Here we have 10 point defects in crystals that contain germanium. Their gap between filled and empty levels and maximum atomic spin moment were computed with r2SCAN+D3(BJ), using VASP 6.6.1. The geometries come from an earlier relaxation with PBE.

```
crystal    crystal structure                                                                defect  gap between filled and empty levels (eV)  max. spin moment of an atom (μB)
Mg2GeSnO6                 R3                                            Al-doped, cell of 40 atoms                                      0.00                               0.1
Zn2GeSnO6                 R3                                          Sn vacancy, cell of 39 atoms                                      0.00                               0.4
Si3Ge3N8                  C2                             N vacancy (site 4 of 4), cell of 27 atoms                                      0.39                               0.2
Si5GeN8                   Pm                            Si vacancy (site 2 of 5), cell of 27 atoms                                      0.00                               0.7
Si3GeO8                   C2                                                               12.5% N                                      1.96                               0.6
GeSn3O8                 Immm                            Sn vacancy (site 2 of 2), cell of 23 atoms                                      0.00                               0.5
SiGe4SnN8                 P1                             N vacancy (site 2 of 8), cell of 27 atoms                                      0.05                               0.2
MgGeP2                 I-42d                                          Mg vacancy, cell of 31 atoms                                      0.00                               0.2
SiGe5N8                   Pm                            Ge vacancy (site 4 of 5), cell of 41 atoms                                      0.51                               0.7
BaGeF6                  R-3m  Al-doped, +1.6% biaxial strain in the (0001) plane, cell of 32 atoms                                      0.11                               0.1
```

In this table, the maximum atomic spin moment and the gap between filled and empty levels show no clear relation to each other. A mean gap between filled and empty levels of 0.58 eV holds for the 5 crystals that contain silicon, while the rest average 0.02 eV.